# Ionisation energy, band gap and electron affinity of films that contain fluorine

The table below lists the ionisation energy, band gap and electron affinity of 8 films that contain fluorine, all calculated with PBE in VASP 6.6.1. The structures themselves come from an earlier relaxation with PBEsol.

| crystal | crystal structure | film | ionisation energy (eV) | band gap (eV) | electron affinity (eV) |
|---|---|---|---|---|---|
| TiInF4(110) | P-43m | 7.2 Å | 3.1 | 0.17 | 2.93 |
| CaHF(110) | half-Heusler | 5.7 Å | 4.6 | 3.68 | 0.93 |
| SrCaF4(110) | – | 8 Å, Ca at the surface | 6.9 | 5.62 | 1.23 |
| SrZnNF(100) | P4/nmm | 5.5 Å | 3.5 | 0.73 | 2.73 |
| LaOF(11-20) | R-3m | 6.0 Å | 4.5 | 3.36 | 1.15 |
| CaF2(010) | Pnma | 3.6 Å | 9.2 | 7.59 | 1.63 |
| BaSrF4(110) | – | 8 Å, Ba at the surface | 6.1 | 5.34 | 0.77 |
| SrF2(311) | fluorite | 10.4 Å | 6.9 | 5.37 | 1.51 |

Sorting the table by ionisation energy reveals a broad trend: crystals with a higher ionisation energy mostly have a larger band gap too. No other crystal in the table reaches the band gap of CaF2(010), 7.59 eV, and none falls below that of TiInF4(110), 0.17 eV.